For each of 15 point defects in crystals that contain zirconium, the table shows the distance to the site's neighbours and maximum gap near the Fermi level. These figures were computed with PBEsol, using VASP 6.6.1.

| crystal | crystal structure | defect | mean distance to neighbours (Å) | max. gap near the Fermi level (eV) |
|---|---|---|---|---|
| Zr3HfO8 | Pmm2 | Sc-doped, cell of 24 atoms | 2.090 | 4.05 |
| ZrO2 | P2_1/c | F-doped, cell of 24 atoms | 2.200 | 3.61 |
| Zr4HfO10 | I4/mmm | 25% Y | 2.298 | 3.19 |
| Li2ZrMoO6 | R3 | Ta-doped, cell of 40 atoms | 1.998 | 3.08 |
| BaSrZr2O6 | Imm2 | 16.7% Cl | 2.608 | 3.04 |
| ZrHfO4 | Pc | Ti-doped, cell of 24 atoms | 2.084 | 2.99 |
| ZrHfSi2O8 | I-4 | N-doped, cell of 24 atoms | 1.729 | 2.85 |
| ZrTi3O8 | Pm | Ga-doped, cell of 24 atoms | 1.927 | 2.65 |
| ZrTiSi2O8 | Pm | 12.5% N | 1.706 | 2.47 |
| Zr2HfTiO8 | C222 | 12.5% N | 2.115 | 1.76 |
| ZrHf2TiO8 | Pm | 12.5% N | 2.416 | 1.75 |
| ZrBrN | – | 25% S, sheet | 2.874 | 1.52 |
| ZrTi2Pb3O9 | Pmm2 | 11.1% N | 2.134 | 1.51 |
| BaSrZrTiO6 | F-43m | 8.33% N | 2.068 | 1.27 |
| ZrCoBi | half-Heusler | Pb-doped, cell of 24 atoms | 2.678 | 0.94 |

The maximum gap near the Fermi level does not follow the distance to the site's neighbours in any consistent way here. Among these crystals, ZrBrN with 25% S has the largest distance to the site's neighbours (2.874 Å) and ZrTiSi2O8 with 12.5% N the smallest distance to the site's neighbours (1.706 Å).